The table below holds the substitution energy, distance to the site's neighbours, change in volume per atom and maximum gap near the Fermi level for 8 point defects in crystals that contain nitrogen. All values are computed with PBEsol in VASP 6.6.1.

```json
[
  {"crystal": "BN", "crystal structure": "wurtzite", "defect": "S-doped, cell of 36 atoms", "substitution energy (eV)": 8.29, "mean distance to neighbours (Å)": 1.801, "change in volume (%)": 4.182, "max. gap near the Fermi level (eV)": 3.97},
  {"crystal": "Si2CN4", "crystal structure": "Aea2", "defect": "Sn-doped, cell of 28 atoms", "substitution energy (eV)": 3.80, "mean distance to neighbours (Å)": 1.880, "change in volume (%)": -2.952, "max. gap near the Fermi level (eV)": 1.92},
  {"crystal": "Al5GaN6", "crystal structure": "P31m", "defect": "O-doped, cell of 36 atoms", "substitution energy (eV)": -0.30, "mean distance to neighbours (Å)": 2.015, "change in volume (%)": 1.004, "max. gap near the Fermi level (eV)": 2.91},
  {"crystal": "Sc3InN4", "crystal structure": "Cmmm", "defect": "Al-doped, cell of 32 atoms", "substitution energy (eV)": -2.54, "mean distance to neighbours (Å)": 2.162, "change in volume (%)": -2.134, "max. gap near the Fermi level (eV)": 0.57},
  {"crystal": "ScIn3N4", "crystal structure": "P3m1", "defect": "C-doped, cell of 32 atoms", "substitution energy (eV)": 4.49, "mean distance to neighbours (Å)": 2.174, "change in volume (%)": 0.776, "max. gap near the Fermi level (eV)": 0.42},
  {"crystal": "MgSiN2", "crystal structure": "R-3m", "defect": "Au-doped, cell of 28 atoms", "substitution energy (eV)": 6.67, "mean distance to neighbours (Å)": 2.270, "change in volume (%)": 3.801, "max. gap near the Fermi level (eV)": 2.35},
  {"crystal": "Sc3Al2N5", "crystal structure": "R-3m", "defect": "S-doped, cell of 40 atoms", "substitution energy (eV)": 2.03, "mean distance to neighbours (Å)": 2.337, "change in volume (%)": 2.765, "max. gap near the Fermi level (eV)": 0.42},
  {"crystal": "YSc3AlN5", "crystal structure": "Cm", "defect": "Si-doped, cell of 30 atoms", "substitution energy (eV)": 7.00, "mean distance to neighbours (Å)": 2.510, "change in volume (%)": 4.699, "max. gap near the Fermi level (eV)": 0.32}
]
```

I find the largest distance to the site's neighbours for Si-doped YSc3AlN5 (2.510 Å) and the smallest distance to the site's neighbours for S-doped BN (1.801 Å). I see a tendency for crystals with a larger maximum gap near the Fermi level to have a smaller distance to the site's neighbours, with some exceptions. This does not hold for Au-doped MgSiN2 and Al-doped Sc3InN4: Au-doped MgSiN2 has the larger maximum gap near the Fermi level of the two, 2.35 eV against 0.57 eV, and still the larger distance to the site's neighbours, 2.270 Å against 2.162 Å. The defects are neutral, and their energies are for atoms exchanged with the pure elements.